For each of 18 indium-doped crystals that contain aluminium, the density of states near the Fermi level, substitution energy and distance to the site's neighbours were calculated with PBEsol, using the unnamed plane-wave code, and are entered in the table.

| crystal | crystal structure | defect | DOS within 0.4 eV of the Fermi level (states/eV per atom) | substitution energy (eV) | mean distance to neighbours (Å) |
|---|---|---|---|---|---|
| Al3Ru2 | I4/mmm | In-doped, cell of 45 atoms | 0.336 | 1.82 | 2.82 |
| AlAu4 | R-3m | In-doped, cell of 35 atoms | 0.310 | 1.03 | 2.90 |
| Y2Al3SiSn | Cm | In-doped, cell of 28 atoms | 0.326 | 0.41 | 2.92 |
| AlCo | CsCl type | In-doped, cell of 32 atoms | 0.523 | 2.07 | 2.52 |
| AlCu | C2/m | In-doped, cell of 30 atoms | 0.196 | 0.94 | 2.76 |
| TaAl3 | I4/mmm | In-doped, cell of 36 atoms | 0.196 | 0.97 | 2.87 |
| Al5Mo | P6_322 | In-doped, cell of 36 atoms | 0.201 | 1.04 | 2.83 |
| Ti3AlC | Pm-3m | In-doped, cell of 35 atoms | 0.671 | 0.04 | 2.98 |
| TaNbAl6 | C2/m | In-doped, cell of 48 atoms | 0.176 | 1.10 | 2.86 |
| LaAlNi4 | P-6m2 | In-doped, cell of 36 atoms | 0.676 | 1.07 | 2.53 |
| TiNbAl6 | C2/m | In-doped, cell of 24 atoms | 0.323 | 0.69 | 2.87 |
| MnAl12 | Im-3 | In-doped, cell of 26 atoms | 0.318 | 0.64 | 2.85 |
| Sr2AlGa3Au4 | C222 | In-doped, cell of 30 atoms | 0.419 | 0.96 | 2.76 |
| AlRu | CsCl type | In-doped, cell of 32 atoms | 0.671 | 1.02 | 2.74 |
| TiAl5Ru6 | Cmmm | In-doped, cell of 36 atoms | 0.756 | 1.86 | 2.66 |
| TiAl | P4/mmm | In-doped, cell of 32 atoms | 0.861 | 0.44 | 2.88 |
| Al8Mo3 | C2/m | In-doped, cell of 33 atoms | 0.214 | 1.12 | 2.82 |
| Al3Rh2Ru | P4/mmm | In-doped, cell of 24 atoms | 0.323 | 1.86 | 2.65 |

On the whole, crystals with a larger distance to the site's neighbours have a lower substitution energy, though not without exception. In-doped TaNbAl6 goes against this: its distance to the site's neighbours is larger than that of In-doped AlCu (2.86 Å against 2.76 Å), yet its substitution energy of 1.10 eV is higher than the 0.94 eV of In-doped AlCu. Neutral defects only, with energies taken relative to the pure elements as the source and sink of atoms.